Using SIESTA at the PBEsol level, I obtained the substitution energy and gap between filled and empty levels for 7 nitrogen-doped crystals, as tabulated below.

| crystal | crystal structure | defect | substitution energy (eV) | gap between filled and empty levels (eV) |
|---|---|---|---|---|
| Li3AsO4 | Pmn2_1 | N-doped, cell of 32 atoms | 4.94 | 0.468 |
| Ba2ZrSnO6 | P4/mmm | N-doped, cell of 40 atoms | 4.94 | 0.255 |
| GeSnO4 | Cmmm | N-doped, cell of 24 atoms | 3.91 | 0.789 |
| Pb4SeS3 | P4/mmm | N-doped, cell of 32 atoms | 3.35 | 0.000 |
| ZnCd2Te2Se | P3m1 | N-doped, cell of 24 atoms | 2.71 | 0.000 |
| SiC | wurtzite | N-doped, cell of 36 atoms | −0.16 | 0.000 |
| BaTi2PbO6 | I4mm | N-doped, cell of 40 atoms | 4.78 | 0.309 |

In general, the substitution energy is higher where the gap between filled and empty levels is larger, although the trend is not strict. Compare N-doped GeSnO4 and N-doped Ba2ZrSnO6. The gap between filled and empty levels of N-doped GeSnO4 is larger (0.789 eV against 0.255 eV), but its substitution energy is lower (3.91 eV against 4.94 eV), contrary to the tendency. The mean gap between filled and empty levels is 0.455 eV for the 4 crystals that contain oxygen and 0.000 eV for those that do not. Here the defects carry no charge, and atoms removed or added are exchanged with the pure elements.